### Values of volume per atom, entropy at 298 K and shear modulus in a set of crystals of space group I4/mmm

All entries in the table come from PET-OMAD-S calculations in UPET 0.3.1 and give the volume per atom, entropy at 298 K and shear modulus of 9 crystals of space group I4/mmm.

```json
[
  {"crystal": "SrCd2Ge2", "volume per atom (Å³)": 23.2, "entropy at 298 K (J/(K·mol of atoms))": 45.70, "shear modulus (GPa)": 17},
  {"crystal": "LaRu2P2", "volume per atom (Å³)": 17.1, "entropy at 298 K (J/(K·mol of atoms))": 30.36, "shear modulus (GPa)": 65},
  {"crystal": "TiW2", "volume per atom (Å³)": 15.7, "entropy at 298 K (J/(K·mol of atoms))": 31.90, "shear modulus (GPa)": 65},
  {"crystal": "LaCo2Si2", "volume per atom (Å³)": 15.5, "entropy at 298 K (J/(K·mol of atoms))": 25.70, "shear modulus (GPa)": 82},
  {"crystal": "LaNi2P2", "volume per atom (Å³)": 14.9, "entropy at 298 K (J/(K·mol of atoms))": 31.16, "shear modulus (GPa)": 67},
  {"crystal": "Al4Cu", "volume per atom (Å³)": 14.9, "entropy at 298 K (J/(K·mol of atoms))": 28.87, "shear modulus (GPa)": 35},
  {"crystal": "YCo2Si2", "volume per atom (Å³)": 14.2, "entropy at 298 K (J/(K·mol of atoms))": 23.30, "shear modulus (GPa)": 99},
  {"crystal": "ScCo2Si2", "volume per atom (Å³)": 13.2, "entropy at 298 K (J/(K·mol of atoms))": 21.84, "shear modulus (GPa)": 95},
  {"crystal": "ZrTi2C3", "volume per atom (Å³)": 11.0, "entropy at 298 K (J/(K·mol of atoms))": 15.16, "shear modulus (GPa)": 157}
]
```

- Crystals with a higher entropy at 298 K tend to have a larger volume per atom as well.
- LaNi2P2 runs against this trend: its entropy at 298 K is higher than that of LaCo2Si2 (31.16 J/(K·mol of atoms) against 25.70 J/(K·mol of atoms)), yet its volume per atom is smaller (14.9 Å³ against 15.5 Å³).
- The highest entropy at 298 K in the table belongs to SrCd2Ge2 (45.70 J/(K·mol of atoms)), the lowest entropy at 298 K to ZrTi2C3 (15.16 J/(K·mol of atoms)).